This table holds calculated maximum shift of a host atom and outward shift of the neighbours for 12 point defects in crystals that contain oxygen. I ran the calculations in UPET 0.3.1 at the PET-OMat-S level.

```json
[
  {"crystal": "GaInCuO4", "crystal structure": "R3m", "defect": "Ga vacancy, cell of 27 atoms", "max. shift of a host atom (Å)": 0.3, "mean outward shift of neighbours (Å)": 0.19},
  {"crystal": "Ti2FeCuO6", "crystal structure": "R3", "defect": "Ti vacancy (site 1 of 2), cell of 39 atoms", "max. shift of a host atom (Å)": 0.5, "mean outward shift of neighbours (Å)": 0.23},
  {"crystal": "Zr6P2O", "crystal structure": "C2/m", "defect": "Zr vacancy (15-fold site), cell of 26 atoms", "max. shift of a host atom (Å)": 0.1, "mean outward shift of neighbours (Å)": 0.06},
  {"crystal": "CaFeSeO", "crystal structure": "Pnma", "defect": "Fe vacancy, cell of 31 atoms", "max. shift of a host atom (Å)": 0.5, "mean outward shift of neighbours (Å)": 0.26},
  {"crystal": "LaLuCO", "crystal structure": "R3m", "defect": "Lu vacancy, cell of 27 atoms", "max. shift of a host atom (Å)": 0.5, "mean outward shift of neighbours (Å)": 0.40},
  {"crystal": "BiFeO3", "crystal structure": "R3c", "defect": "Bi vacancy, cell of 39 atoms", "max. shift of a host atom (Å)": 0.3, "mean outward shift of neighbours (Å)": 0.23},
  {"crystal": "BPO4", "crystal structure": "I-4", "defect": "P-on-B antisite, cell of 30 atoms", "max. shift of a host atom (Å)": 0.7, "mean outward shift of neighbours (Å)": 0.13},
  {"crystal": "SrHfFe2O6", "crystal structure": "R3", "defect": "Sr vacancy, cell of 39 atoms", "max. shift of a host atom (Å)": 0.1, "mean outward shift of neighbours (Å)": 0.08},
  {"crystal": "Al3InO6", "crystal structure": "R-3", "defect": "In-on-Al antisite (site 2 of 2), cell of 30 atoms", "max. shift of a host atom (Å)": 0.3, "mean outward shift of neighbours (Å)": 0.17},
  {"crystal": "TiVO3", "crystal structure": "R3c", "defect": "Ti-on-V antisite, cell of 40 atoms", "max. shift of a host atom (Å)": 0.1, "mean outward shift of neighbours (Å)": -0.09},
  {"crystal": "MgZn2O3", "crystal structure": "P6_3mc", "defect": "Mg vacancy, cell of 35 atoms", "max. shift of a host atom (Å)": 0.3, "mean outward shift of neighbours (Å)": 0.24},
  {"crystal": "CrAuO2", "crystal structure": "R-3m", "defect": "Cr-on-Au antisite, cell of 28 atoms", "max. shift of a host atom (Å)": 0.0, "mean outward shift of neighbours (Å)": -0.05}
]
```

Crystals with a larger outward shift of the neighbours mostly have a larger maximum shift of a host atom as well. One deviation concerns the Mg vacancy in MgZn2O3 and the P-on-B antisite in BPO4: with 0.24 Å against 0.13 Å, the Mg vacancy in MgZn2O3 has the larger outward shift of the neighbours, yet its maximum shift of a host atom, 0.3 Å, is smaller than the 0.7 Å of the P-on-B antisite in BPO4. Of the crystals listed, the Lu vacancy in LaLuCO has the largest outward shift of the neighbours (0.40 Å) and the Ti-on-V antisite in TiVO3 the smallest outward shift of the neighbours (−0.09 Å).